The table lists the density and mean nearest-neighbour distance of 15 crystals that contain silicon, calculated with PET-MAD-S 1.6 in UPET 0.3.1. We take the mean atomic mass from the formula, not from the calculations.

| crystal | structure | mean atomic mass (u) | density (g/cm³) | mean nearest-neighbour distance (Å) |
|---|---|---|---|---|
| Pd2Pt4Si3 | Amm2 | 119.7 | 13.7 | 2.4374 |
| Ag2HgSiTe4 | I-42m | 119.4 | 6.3 | 2.6462 |
| SrPtSi | P2_13 | 103.6 | 7.5 | 2.6217 |
| Si3Ge5Sn4 | Cm | 76.9 | 4.9 | 2.4793 |
| Si3Ge3Pb2C2 | R3m | 74.1 | 6.2 | 2.2242 |
| Pd8Si7Ge | Pm | 70.0 | 7.8 | 2.4478 |
| Si2Ge5Sn | P3m1 | 67.3 | 4.7 | 2.4441 |
| NbInSi2 | R3m | 66.0 | 5.8 | 2.5534 |
| Si2Ge3Sn | P3m1 | 65.5 | 4.6 | 2.4348 |
| Cu2SiSeS2 | Imm2 | 49.7 | 4.5 | 2.2081 |
| V2SiAs2S2 | P-6m2 | 49.1 | 4.6 | 2.3904 |
| TiNbMoSi6 | P2 | 45.0 | 5.4 | 2.5343 |
| Zn2SiGeN4 | Pc | 35.9 | 5.5 | 1.8296 |
| Mg4Si3GeN8 | P1 | 22.9 | 3.5 | 1.8318 |
| SiO2 | Pbca | 20.0 | 4.1 | 1.7542 |

In general, the density rises with the mean atomic mass, although not in every case. Si2Ge3Sn departs from this tendency: its mean atomic mass is higher than that of Zn2SiGeN4 (65.5 u against 35.9 u), yet its density is lower (4.6 g/cm³ against 5.5 g/cm³). Si2Ge3Sn is less dense than Zn2SiGeN4 even though its atoms are heavier on average. They occupy more space (23.73 Å³ per atom against 10.79 Å³), and that explains the result. The density ranges from 3.5 g/cm³ for Mg4Si3GeN8 to 13.7 g/cm³ for Pd2Pt4Si3.